### Calculated maximum atomic spin moment and gap between filled and empty levels of point defects in crystals that contain titanium

For this exercise I calculated the maximum atomic spin moment and gap between filled and empty levels of 11 point defects in crystals that contain titanium with HSE06, running the unnamed code, and collected the results in the table below. The crystal structures come from an earlier relaxation with PBEsol.

| crystal | crystal structure | defect | max. spin moment of an atom (μB) | gap between filled and empty levels (eV) |
|---|---|---|---|---|
| BaSrTi2O6 | R3m | Fe-doped, cell of 40 atoms | 3.6 | 0.0 |
| La2Ti2O7 | Cmc2_1 | Fe-doped, cell of 44 atoms | 3.2 | 2.3 |
| SrTiO3 | P4mm | 12.5% Fe, −0.8% biaxial strain in the (001) plane | 1.7 | 0.0 |
| MgTiTa2O8 | P2 | Ru-doped, cell of 24 atoms | 1.6 | 2.4 |
| TiNiBi2S6 | R3 | Hg-doped, cell of 40 atoms | 1.5 | 0.0 |
| HfTiO4 | P2_1 | Ti vacancy, cell of 23 atoms | 0.9 | 0.5 |
| Ti4Bi2O11 | C2/m | V-doped, cell of 34 atoms | 0.8 | 2.7 |
| TiSi2O6 | C222 | 4.17% N | 0.5 | 2.6 |
| TiSiO4 | C2 | Nb-doped, cell of 36 atoms | 0.3 | 1.3 |
| TiO2 | P4_2/mnm | O vacancy, −1% biaxial strain in the (001) plane, cell of 47 atoms | 0.3 | 0.0 |
| NaTi2BiO6 | R3 | 25% Nb | 0.2 | 0.0 |

Among these crystals, knowing the maximum atomic spin moment tells me little about the gap between filled and empty levels. Of all entries, Fe-doped BaSrTi2O6 has the largest maximum atomic spin moment, at 3.6 μB, and NaTi2BiO6 with 25% Nb the smallest, at 0.2 μB.